On the Poisson's ratio, Young's modulus, density and Debye temperature of crystals of space group C2/m that contain oxygen

Collected below are the Poisson's ratio, Young's modulus, density and Debye temperature of 15 crystals of space group C2/m that contain oxygen, obtained from PBE calculations carried out with the unnamed code.

```
crystal,Poisson's ratio,Young's modulus (GPa),density (g/cm³),elastic Debye temperature (K)
Na3LiH8Cl4O4,0.272,28.42,1.74,349.9
MgSiO3,0.227,189.65,3.21,741.3
NaCuO2,0.293,78.63,4.03,396.3
NaNiO2,0.253,159.78,4.61,566.3
TiNbV2O8,0.295,254.34,4.76,683.3
Cd2As2O7,0.348,82.41,5.12,336.6
KSn2BiO6,0.325,82.94,5.19,309.2
Y2O3,0.307,164.72,5.37,473.5
ZnGeO3,0.337,136.66,5.64,452.9
InCu7O4,0.451,23.66,5.86,163.3
GaInO3,0.316,144.84,6.01,430.4
Ba2LaSbO6,0.355,99.85,6.35,316.9
Sr2HfRuO6,0.330,166.02,6.95,423.8
HfSnO4,0.368,126.47,6.99,355.5
ZnWO3,0.358,132.81,8.46,355.2
```

The table shows a general tendency for the Poisson's ratio to rise with the density, even if individual crystals depart from it. The tendency is not without exceptions. Thus GaInO3 has a higher density than Cd2As2O7 (6.01 g/cm³ against 5.12 g/cm³), yet its Poisson's ratio is lower: 0.316 compared with 0.348. Splitting the table, one finds a mean density of 3.46 g/cm³ among the 3 crystals that contain sodium and of 5.83 g/cm³ among the others.